Table of defect formation energy, outward shift of the neighbours and maximum shift of a host atom for point defects in crystals that contain strontium

This table covers 9 point defects in crystals that contain strontium. Their defect formation energy, outward shift of the neighbours and maximum shift of a host atom were calculated with SevenNet-l3i5 using SevenNet.

| crystal | crystal structure | defect | defect formation energy (eV) | mean outward shift of neighbours (Å) | max. shift of a host atom (Å) |
|---|---|---|---|---|---|
| Sr3Ti2O7 | I4/mmm | Sr vacancy (12-fold site), cell of 23 atoms | 8.53 | 0.039 | 0.071 |
| BaSrIn2O5 | Cc | In vacancy (4-fold site), cell of 35 atoms | 6.43 | 0.530 | 1.255 |
| SrCu2O3 | Cmmm | Sr vacancy, cell of 35 atoms | 5.82 | 0.162 | 0.198 |
| BaSr7Ti8O24 | Pm-3m | O vacancy (site 2 of 2), cell of 39 atoms | 4.89 | 0.101 | 0.181 |
| SrTiO3 | cubic perovskite | Ti-on-Sr antisite, cell of 40 atoms | 4.65 | −0.055 | 0.055 |
| SrGe2PbO6 | P4/mmm | Ge vacancy, cell of 29 atoms | 4.51 | 0.267 | 0.848 |
| NaSr2LaTi4O12 | P-42m | Ti-on-Sr antisite (20-fold site), cell of 40 atoms | 2.99 | −0.069 | 0.719 |
| Sr11Al4In3 | Fm-3m | In-on-Sr antisite (6-fold site), cell of 36 atoms | 0.53 | −0.067 | 0.313 |
| Sr3P2 | P-3m1 | Sr vacancy (12-fold site), cell of 29 atoms | −0.37 | −0.142 | 0.476 |

- In most cases, a crystal whose defect formation energy is higher also has a larger outward shift of the neighbours.
- Against the trend, the Sr vacancy in Sr3Ti2O7 combines a higher defect formation energy than the Ge vacancy in SrGe2PbO6 (8.53 eV versus 4.51 eV) with a smaller outward shift of the neighbours (0.039 Å versus 0.267 Å).
- The outward shift of the neighbours ranges from −0.142 Å for the Sr vacancy in Sr3P2 to 0.530 Å for the In vacancy in BaSrIn2O5.